## Films with (110) faces: ionisation energy and minimum direct gap

What follows is a table of 14 films with (110) faces. For each, the ionisation energy and minimum direct gap come from calculations with r2SCAN, carried out in GPAW 26.7.0.

| crystal | crystal structure | film | ionisation energy (eV) | minimum direct gap (eV) |
|---|---|---|---|---|
| Rb2SiF6(110) | Fm-3m | 12.2 Å | 8.50 | 7.669 |
| CaBrCl(110) | P2/m | 14.2 Å | 7.22 | 5.141 |
| LiCl(110) | rock salt | 8.9 Å | 6.95 | 5.785 |
| LiGaSe2(110) | I-42d | 6.2 Å | 6.15 | 2.812 |
| KCl(110) | rock salt | 13.3 Å | 6.08 | 5.157 |
| CdSe(110) | zinc blende | 8.7 Å | 5.99 | 1.758 |
| Si3Ge(110) | Pmma | 4.1 Å, H-capped | 5.90 | 3.207 |
| MgO(110) | zinc blende | 21.2 Å | 5.77 | 3.881 |
| Cs2IBr(110) | P4/mmm | 15.5 Å | 5.34 | 4.372 |
| SiC(110) | zinc blende | 12.3 Å, H-capped | 5.24 | 2.217 |
| InSb(110) | zinc blende | 4.6 Å | 5.01 | 1.600 |
| Mg2Ge(110) | antifluorite | 13.5 Å | 3.98 | 0.754 |
| CsH(110) | CsCl type | 10.5 Å | 3.02 | 3.294 |
| CsNa2Bi(110) | Heusler | 11.5 Å | 2.37 | 0.448 |

The largest minimum direct gap belongs to Rb2SiF6(110) (7.669 eV), while CsNa2Bi(110) has the smallest (0.448 eV). Crystals with a higher ionisation energy tend to have a larger minimum direct gap as well.

The tendency does not hold everywhere. Compared with Cs2IBr(110), LiGaSe2(110) has a higher ionisation energy (6.15 eV against 5.34 eV) but a smaller minimum direct gap (2.812 eV against 4.372 eV). Compare KCl(110) and CdSe(110). Their ionisation energy hardly differs, at 6.08 eV and 5.99 eV, while their minimum direct gap is clearly apart, at 5.157 eV and 1.758 eV. On average, the minimum direct gap is 5.361 eV for the 3 crystals that contain chlorine and 2.910 eV for the remaining ones.